**Crystals of space group P-1 that contain oxygen: formation energy, maximum atomic spin moment and band gap on the k-point mesh**

Using VASP 6.6.1 at the PBE+U level, we obtained the formation energy, maximum atomic spin moment and band gap on the k-point mesh of 11 crystals of space group P-1 that contain oxygen, as listed below. Zero stands for any gap under 0.1 eV.

| crystal | formation energy (eV/atom) | max. spin moment of an atom (μB) | gap on the k-point mesh (eV) |
|---|---|---|---|
| V2HgP4O14 | -2.529 | 1.89 | 1.40 |
| MnTl4O4 | -1.049 | 4.49 | 0.45 |
| La4Ti2VO12 | -3.621 | 0.98 | 1.72 |
| Li3CoB3O7 | -2.520 | 2.73 | 3.06 |
| Li2Mn3O6 | -2.082 | 3.83 | 1.26 |
| RbK2VO4 | -2.304 | 0.00 | 3.96 |
| Li4Mn3CrO8 | -2.219 | 3.83 | 1.39 |
| Rb4MnO4 | -1.650 | 2.96 | 0.93 |
| TlCo2O3 | -1.099 | 2.71 | 0.00 |
| Sc3Mn2FeO9 | -2.856 | 4.29 | 1.32 |
| MgCr2P4O14 | -2.670 | 2.94 | 2.49 |

Crystals with a higher formation energy tend to have a smaller band gap on the k-point mesh. Exceptions do occur. RbK2VO4 has a higher formation energy than Sc3Mn2FeO9 (-2.304 eV/atom against -2.856 eV/atom), yet its band gap on the k-point mesh is larger (3.96 eV against 1.32 eV). Nor does the tendency hold for Li3CoB3O7 and La4Ti2VO12. Here the formation energy of Li3CoB3O7, -2.520 eV/atom, is higher than the -3.621 eV/atom of La4Ti2VO12, but the corresponding band gap on the k-point mesh values are 3.06 eV and 1.72 eV, so the band gap on the k-point mesh of Li3CoB3O7 is larger. Although their formation energies are almost equal, -2.529 eV/atom for V2HgP4O14 and -2.520 eV/atom for Li3CoB3O7, the band gaps on the k-point mesh differ markedly: 1.40 eV against 3.06 eV. The formation energy ranges from -3.621 eV/atom for La4Ti2VO12 to -1.049 eV/atom for MnTl4O4. For the 3 entries that contain vanadium, the mean formation energy is -2.818 eV/atom, against -2.018 eV/atom for the others.